Maximum atomic spin moment and substitution energy across point defects in crystals that contain oxygen

Here we have 12 point defects in crystals that contain oxygen, and for each one the maximum atomic spin moment and substitution energy were calculated with r2SCAN, using VASP 6.6.1.

```
crystal    crystal structure                      defect  max. spin moment of an atom (μB)  substitution energy (eV)
Sr2ZnMoO6               I4/m   V-doped, cell of 40 atoms                              0.09                       1.0
LaNbO4                  C2/c  Ca-doped, cell of 24 atoms                              0.11                       4.4
LaAsO4                I4_1/a  Sn-doped, cell of 24 atoms                              0.13                       2.3
KNbO3                   Amm2  Ge-doped, cell of 40 atoms                              0.14                       7.1
LaYTa2O8                  C2  Zr-doped, cell of 24 atoms                              0.20                       1.4
SiO2                  P6_322   H-doped, cell of 36 atoms                              0.20                       7.1
HfPbO3                   R3c  Al-doped, cell of 30 atoms                              0.24                      -0.4
TiO2                    Pnma  As-doped, cell of 24 atoms                              0.36                       7.2
SrTiO3                I4/mcm   K-doped, cell of 40 atoms                              0.37                      14.1
GeSn3O8                 C2/m   V-doped, cell of 48 atoms                              1.01                      -2.2
BiFeO3                   R3c  Ga-doped, cell of 40 atoms                              4.00                      -0.7
CrFeO3                   R-3  Co-doped, cell of 40 atoms                              4.01                       1.3
```

Co-doped CrFeO3 comes out with the largest maximum atomic spin moment in the table, 4.01 μB, while V-doped Sr2ZnMoO6 has the smallest, 0.09 μB. As far as this table goes, the substitution energy and the maximum atomic spin moment have no clear connection. Here the defects carry no charge, and their energies assume atoms are exchanged with the pure elements.